**Formation energy, volume per atom and Drude plasma energy for a set of crystals of two elements**

For 18 crystals of two elements, we calculated the formation energy, volume per atom and Drude plasma energy using PBEsol as implemented in VASP 6.6.1, and the results are collected here.

```
crystal   structure  formation energy (eV/atom)  volume per atom (Å³)  Drude plasma energy (eV)
LiBi         P4/mmm                      -0.402                22.985                     8.620
InAg           P3m1                       0.050                20.358                     8.094
NbMo         P2_1/m                      -0.089                16.279                     8.015
IrRu3         P-6m2                      -0.030                13.505                     7.968
AlCu5         P-62m                      -0.137                11.768                     7.929
InAu3        I4/mmm                      -0.133                17.887                     7.662
PtRu2          Immm                       0.005                13.868                     7.001
ZnPt      CsCl type                      -0.508                13.979                     6.886
TaGe3        I4/mmm                       0.182                16.793                     6.671
AgIr3    Cu3Au type                       0.477                14.620                     6.444
Fe3Cu    Cu3Au type                       0.138                10.866                     5.531
YPt5         P6/mmm                      -0.664                17.699                     5.300
Ag3Rh    Cu3Au type                       0.236                15.778                     5.277
Ti2Al3         R-3m                      -0.170                16.285                     4.616
NbP            Cmcm                      -0.868                14.912                     4.561
HfF2         I4/mmm                      -2.213                11.969                     4.465
GaBi         P4/nmm                       0.044                25.649                     4.356
HfTi           C2/m                       0.036                19.156                     3.851
```

In this set, the Drude plasma energy spans 3.851 eV (HfTi) to 8.620 eV (LiBi). Across these crystals, the formation energy gives little guide to the Drude plasma energy.